For this exercise we calculated the Fermi velocity and density of states near the Fermi level of 7 crystals with the half-Heusler structure with r2SCAN+rVV10, using VASP, and collected the results in the table. Each crystal structure was first relaxed with PBE, and the calculations started from these geometries. Unlike the other values, the mean atomic mass needs no calculation beyond the formula.

```
crystal,mean Fermi velocity (×10⁵ m/s),mean atomic mass (u),DOS within 0.2 eV of the Fermi level (states/eV per atom)
TaCoSb,3.102,120.55,0.98
HfMoSi,2.475,100.84,0.80
HfVSi,3.137,85.84,0.40
MnCuSb,6.430,80.08,0.32
MnPtSb,8.078,123.93,0.31
MnPdSb,8.523,94.37,0.30
MnNiSb,7.618,78.46,0.29
```

The Fermi velocity ranges from 2.475 ×10⁵ m/s for HfMoSi to 8.523 ×10⁵ m/s for MnPdSb. Crystals with a higher Fermi velocity mostly have a lower density of states near the Fermi level, although this is a tendency rather than a strict rule.

TaCoSb and HfMoSi go against this. The Fermi velocity is higher for TaCoSb (3.102 ×10⁵ m/s) than for HfMoSi (2.475 ×10⁵ m/s), whereas the density of states near the Fermi level of TaCoSb, 0.98 states/eV per atom, is higher than that of HfMoSi, 0.80 states/eV per atom. If we take only the 4 crystals that contain manganese, we find a mean Fermi velocity of 7.662 ×10⁵ m/s, compared with 2.905 ×10⁵ m/s for all others.